Formation energy and lattice parameter a for crystals with the Heusler structure

For each of 8 crystals with the Heusler structure, the table gives formation energy and lattice parameter a. These are PET-OMat-S results obtained with UPET.

| crystal | formation energy (eV/atom) | a (Å) |
|---|---|---|
| InFeCo2 | 0.0695 | 5.973 |
| TiAlRu2 | -0.7443 | 6.089 |
| MnTlNi2 | 0.1451 | 6.119 |
| CoCuAg2 | 0.3588 | 6.178 |
| ScHfCo2 | -0.4012 | 6.283 |
| AuPd2Ge | -0.2304 | 6.384 |
| Eu2AlHg | -0.3916 | 7.706 |
| KNa2Bi | -0.3746 | 7.980 |

The data show no clear dependence of lattice parameter a on formation energy. Of the crystals listed, 3 contain cobalt. Their mean formation energy is 0.0090 eV/atom, against -0.3192 eV/atom for the others. Formation energy ranges from -0.7443 eV/atom for TiAlRu2 to 0.3588 eV/atom for CoCuAg2.